## Defect formation energy and density of states near the Fermi level across a set of point defects in crystals that contain lithium

The table below lists the defect formation energy and density of states near the Fermi level of 9 point defects in crystals that contain lithium, all calculated with PBE in CP2K 2026.2.

<table>
<tr><th>crystal</th><th>crystal structure</th><th>defect</th><th>defect formation energy (eV)</th><th>DOS within 0.4 eV of the Fermi level (states/eV per atom)</th></tr>
<tr><td>Li2VZnO4</td><td>P-6m2</td><td>Li vacancy, cell of 31 atoms</td><td>2.7</td><td>0.12</td></tr>
<tr><td>Li2CuS2</td><td>P-4m2</td><td>Cu vacancy, cell of 29 atoms</td><td>1.6</td><td>0.55</td></tr>
<tr><td>LiYAlSi2</td><td>Imm2</td><td>Li vacancy, cell of 34 atoms</td><td>1.6</td><td>0.47</td></tr>
<tr><td>Li3Pb</td><td>Fm-3m</td><td>Pb vacancy, cell of 31 atoms</td><td>1.4</td><td>0.33</td></tr>
<tr><td>CaLiMg2</td><td>P4/mmm</td><td>B interstitial, cell of 33 atoms</td><td>1.3</td><td>0.56</td></tr>
<tr><td>Li2InPd</td><td>F-43m</td><td>Li-on-Pd antisite, cell of 32 atoms</td><td>1.0</td><td>0.37</td></tr>
<tr><td>Li</td><td>bcc</td><td>Li vacancy, cell of 53 atoms</td><td>0.6</td><td>0.47</td></tr>
<tr><td>Li2AgSn</td><td>Heusler</td><td>Sn-on-Ag antisite, cell of 32 atoms</td><td>0.2</td><td>0.33</td></tr>
<tr><td>Li2Cd4AgAu</td><td>R3m</td><td>Li-on-Ag antisite, cell of 32 atoms</td><td>−0.6</td><td>0.31</td></tr>
</table>

We looked for a link between the density of states near the Fermi level and the defect formation energy in this table and found none that is clear. Of the crystals in the table, the Li vacancy in Li2VZnO4 has the highest defect formation energy, 2.7 eV, and the Li-on-Ag antisite in Li2Cd4AgAu has the lowest, −0.6 eV.

The defects are neutral, and their energies are for atoms exchanged with the pure elements.